Crystals that contain selenium: formation energy and minimum direct gap

For 8 crystals that contain selenium I have computed the formation energy and minimum direct gap with PBEsol, using the unnamed code. The results are collected in the table below.

<table>
<tr><th>crystal</th><th>structure</th><th>formation energy (eV/atom)</th><th>minimum direct gap (eV)</th></tr>
<tr><td>Al2Se3</td><td>P6_1</td><td>-0.8138</td><td>2.4</td></tr>
<tr><td>CsLiMoSe4</td><td>F-43m</td><td>-0.5561</td><td>1.3</td></tr>
<tr><td>MgZrSeC</td><td>P3m1</td><td>-0.1620</td><td>1.1</td></tr>
<tr><td>Zn4Te3Se</td><td>P-4m2</td><td>-0.4524</td><td>1.1</td></tr>
<tr><td>Li3AlGa2Se3S3</td><td>Cm</td><td>-0.9410</td><td>1.1</td></tr>
<tr><td>Al2CuPSe2</td><td>I-4m2</td><td>-0.5851</td><td>0.9</td></tr>
<tr><td>MgCd2Se3</td><td>P3m1</td><td>-0.7813</td><td>0.9</td></tr>
<tr><td>Al5CuSe8</td><td>F-43m</td><td>-0.7760</td><td>0.8</td></tr>
</table>

I can see no clear relation between formation energy and minimum direct gap in this table. No crystal in the table exceeds Al2Se3 in minimum direct gap (2.4 eV), and none falls below Al5CuSe8 (0.8 eV).

Calculations of this kind do not show whether all of these crystals can be made, and some of them exist only on paper.